Calculated elastic constant C44, shear modulus and volume per atom across crystals of space group R3m

Listed below are 15 crystals of space group R3m, each with its elastic constant C44, shear modulus and volume per atom as calculated with PET-OMAD-S in UPET 0.3.1.

```
crystal,C44 (GPa),shear modulus (GPa),volume per atom (Å³)
Ga4In4Bi4Sb3As,16,18,32.37
Zn6HgTe7,18,20,28.90
Ag4HgRh2Si,21,22,15.63
GeSnTeS,35,24,25.15
GaIn3As3P,24,27,26.18
In2AsP,24,28,26.78
SiSn2C5,40,45,12.22
Ga2CS,40,57,15.78
HgSiN2,45,57,12.23
Y2ScGaN4,78,73,12.24
Nb2Ge3C5,52,79,12.84
Hf3CN,82,103,14.08
TaVMoC2,86,109,11.25
Sc2AlIn2N5,108,121,11.14
HfSiGe4N8,104,126,10.29
```

With 126 GPa, HfSiGe4N8 has the highest shear modulus in the table, and Ga4In4Bi4Sb3As has the lowest, at 18 GPa. In general, a higher elastic constant C44 goes together with a higher shear modulus, though not in every case.

Against this tendency, GeSnTeS has a higher elastic constant C44 than In2AsP (35 GPa against 24 GPa) but a lower shear modulus (24 GPa against 28 GPa). For the 5 crystals that contain nitrogen, the shear modulus averages 96 GPa, whereas the other crystals average 43 GPa.